The table lists the minimum direct gap, mean nearest-neighbour distance and electron affinity of 15 films with (001) faces. All values were calculated with PBEsol in Quantum ESPRESSO.

```
crystal          crystal structure                     film  minimum direct gap (eV)  mean nearest-neighbour distance (Å)  electron affinity (eV)
InS(001)                      Pnnm                    7.9 Å                      1.4                               2.5302                    4.31
KSbO2(001)                    C2/c                    6.9 Å                      1.9                               2.1452                    2.60
PbI2(001)                   rutile                   11.8 Å                      1.9                               3.0848                    4.01
InAgCl2(001)                     –   9 Å, Ag at the surface                      2.0                               2.6265                    4.00
Ti3SO5(001)                      –   14 Å, S at the surface                      2.2                               1.8708                    5.24
AgCl(001)                rock salt                   13.6 Å                      2.3                               2.7000                    4.50
ZnO(001)                 rock salt                    4.3 Å                      2.3                               2.1113                    4.44
ZrTiO4(001)                   P2_1                   15.3 Å                      2.4                               1.9371                    1.47
AlN(001)                 rock salt                   10.1 Å                      3.4                               2.0118                    1.44
LiAlO2(001)               P4_12_12                    4.7 Å                      3.5                               1.7348                    2.58
CsI(001)                 rock salt                    7.6 Å                      4.0                               3.7512                    1.48
Ba2Ca3Cl10(001)                  –  10 Å, Ba at the surface                      4.2                               2.7315                    1.17
KCl(001)                 rock salt                    9.3 Å                      5.0                               3.1000                    1.22
BaCl2(001)                    Pnma                   14.0 Å                      5.1                               3.0406                    1.52
LiCl(001)                rock salt                   12.9 Å                      6.0                               2.4843                    1.12
```

- Knowing the mean nearest-neighbour distance of a crystal here gave no clear indication of its minimum direct gap.
- With almost equal mean nearest-neighbour distances, 3.0848 Å for PbI2(001) and 3.0406 Å for BaCl2(001), the two crystals still differed clearly in minimum direct gap: 1.9 eV against 5.1 eV.
- CsI(001) came out with the largest mean nearest-neighbour distance (3.7512 Å), while LiAlO2(001) had the smallest (1.7348 Å).